### Films with (010) faces: ionisation energy and band gap

The table below has 8 films with (010) faces in it. The columns are ionisation energy and band gap. None of it is measured. It all comes from rev-vdW-DF2 runs in VASP. The structures weren't relaxed with the same method. That was done beforehand with r2SCAN.

| crystal | crystal structure | film | ionisation energy (eV) | band gap (eV) |
|---|---|---|---|---|
| SrSnS2(010) | P2_1/c | 17.5 Å | 4.132 | 1.59 |
| SiGe(010) | Cm | 7.9 Å, H-capped | 4.723 | 1.16 |
| Pb3TeSe2(010) | C2/c | 19.8 Å | 4.851 | 0.35 |
| Ge6TeSe5(010) | Cm | 11.9 Å | 5.143 | 0.84 |
| Ta2O5(010) | Pmmn | 6.5 Å | 5.811 | 1.96 |
| SnSiO4(010) | Cmmm | 9.7 Å | 7.190 | 1.40 |
| ZrHfO4(010) | Pc | 15.7 Å | 7.488 | 3.74 |
| GeSnO4(010) | Cmmm | 13.3 Å | 7.634 | 1.09 |

Compare the ionisation energy with the band gap. There's no clear pattern in this table.